Below are volume per atom and density for 8 crystals of three elements. These are calculated values, obtained with RPBE+D3 in VASP. Mean atomic mass comes from the chemical formula, not from the calculations.

| crystal | structure | volume per atom (Å³) | mean atomic mass (u) | density (g/cm³) |
|---|---|---|---|---|
| CsSnI3 | cubic perovskite | 49.5 | 126.5 | 4.2 |
| Sr3SnO | Pm-3m | 28.1 | 79.5 | 4.7 |
| ZrBrN | Pmmn | 22.1 | 61.7 | 4.6 |
| BiClO | P4/nmm | 19.7 | 86.8 | 7.3 |
| KFeF3 | cubic perovskite | 14.8 | 30.4 | 3.4 |
| CeRh3B2 | P6/mmm | 13.2 | 78.4 | 9.8 |
| BPO4 | I-4 | 10.7 | 17.6 | 2.7 |
| LiAlH4 | P4/mmm | 10.2 | 6.3 | 1.0 |

The density ranges from 1.0 g/cm³ for LiAlH4 to 9.8 g/cm³ for CeRh3B2. In most cases, the crystal with the higher density also has the higher mean atomic mass. An exception: CeRh3B2 has a higher density than CsSnI3 (9.8 g/cm³ against 4.2 g/cm³), yet its mean atomic mass of 78.4 u is lower than the 126.5 u of CsSnI3. Density equals mean atomic mass over volume per atom. For CsSnI3 the mass is larger, but the volume per atom is also larger: 49.5 Å³ compared with 13.2 Å³ for CeRh3B2. The volume wins, so CsSnI3 is less dense.